Calculated mean nearest-neighbour distances of 12 crystals with the rock-salt structure (SevenNet-0+D3(BJ), SevenNet). Unlike the other columns, the mean atomic mass is taken from the formula.

```
crystal  mean nearest-neighbour distance (Å)  mean atomic mass (u)
CsI                                    3.843                 129.9
KI                                     3.510                  83.0
RbBr                                   3.443                  82.7
NaI                                    3.164                  74.9
CaTe                                   3.152                  83.8
KCl                                    3.134                  37.3
SrSe                                   3.110                  83.3
LiI                                    2.932                  66.9
MgSe                                   2.718                  51.6
LiBr                                   2.682                  43.4
MgO                                    2.101                  20.2
AlN                                    2.014                  20.5
```

Of all entries, CsI has the largest mean nearest-neighbour distance and AlN the smallest mean nearest-neighbour distance, at 3.843 Å and 2.014 Å. A larger mean nearest-neighbour distance tends to go with a higher mean atomic mass, with some exceptions.

NaI is an exception: its mean nearest-neighbour distance is larger than that of SrSe (3.164 Å against 3.110 Å), yet its mean atomic mass is lower (74.9 u against 83.3 u). Another exception: KI exceeds CaTe in mean nearest-neighbour distance (3.510 Å against 3.152 Å), while its mean atomic mass of 83.0 u is lower than the 83.8 u of CaTe. For KCl the mean nearest-neighbour distance is 3.134 Å and the mean atomic mass 37.3 u, for SrSe they are 3.110 Å and 83.3 u. Similar mean nearest-neighbour distance, clearly different mean atomic mass.